## Point defects in crystals that contain titanium: outward shift of the neighbours, maximum shift of a host atom and defect formation energy

This page gathers outward shift of the neighbours, maximum shift of a host atom and defect formation energy for 12 point defects in crystals that contain titanium. None of these numbers are measured. They come from PBEsol calculations run in VASP.

| crystal | crystal structure | defect | mean outward shift of neighbours (Å) | max. shift of a host atom (Å) | defect formation energy (eV) |
|---|---|---|---|---|---|
| TiCoSb | half-Heusler | Ti-on-Sb antisite, cell of 24 atoms | −0.104 | 0.104 | 2.82 |
| TiCoAs | half-Heusler | Ti vacancy, cell of 23 atoms | −0.043 | 0.043 | 4.26 |
| TiWN | P3m1 | Ti vacancy, cell of 26 atoms | 0.015 | 0.049 | 3.47 |
| Ti3Co3Si2Ge | P-62m | Ge-on-Si antisite, cell of 27 atoms | 0.034 | 0.052 | 0.52 |
| Ti2AlCu | P4/mmm | Ti-on-Cu antisite, cell of 32 atoms | 0.044 | 0.071 | 0.93 |
| ZrHfTiN3 | P2/m | Zr-on-Ti antisite (site 2 of 2), cell of 24 atoms | 0.052 | 0.052 | −0.03 |
| ZrTi4N5 | C2/m | Zr-on-Ti antisite (site 1 of 2), cell of 30 atoms | 0.060 | 0.069 | 0.33 |
| Sr2TiNbO6 | P4/mmm | Sr vacancy, cell of 29 atoms | 0.079 | 0.106 | 3.53 |
| HfTiCN | P4/mmm | C vacancy, cell of 31 atoms | 0.102 | 0.126 | 0.71 |
| BaSrTi2O6 | I4mm | Ti vacancy, cell of 29 atoms | 0.111 | 0.208 | 14.89 |
| HfTi3O8 | Cmmm | Ti vacancy (site 2 of 2), cell of 23 atoms | 0.121 | 0.157 | 15.49 |
| ZrTi3O8 | Cmmm | O vacancy (site 2 of 3), cell of 23 atoms | 0.378 | 0.438 | 4.71 |

The largest maximum shift of a host atom in the table belongs to the O vacancy in ZrTi3O8 (0.438 Å). The smallest maximum shift of a host atom belongs to the Ti vacancy in TiCoAs (0.043 Å). On the whole, a larger maximum shift of a host atom goes with a larger outward shift of the neighbours in this table. Expect some exceptions. The tendency does not hold for the Ti-on-Sb antisite in TiCoSb and the Zr-on-Ti antisite in ZrHfTiN3. The maximum shift of a host atom of the Ti-on-Sb antisite in TiCoSb is 0.104 Å and that of the Zr-on-Ti antisite in ZrHfTiN3 is 0.052 Å, but the outward shift of the neighbours of the Ti-on-Sb antisite in TiCoSb (−0.104 Å) is smaller than that of the Zr-on-Ti antisite in ZrHfTiN3 (0.052 Å). Crystals that contain oxygen (4 of them) have a mean maximum shift of a host atom of 0.227 Å, whereas the other crystals average 0.071 Å. These are neutral defects. Atoms removed or added are exchanged with the pure elements, and the energies refer to that.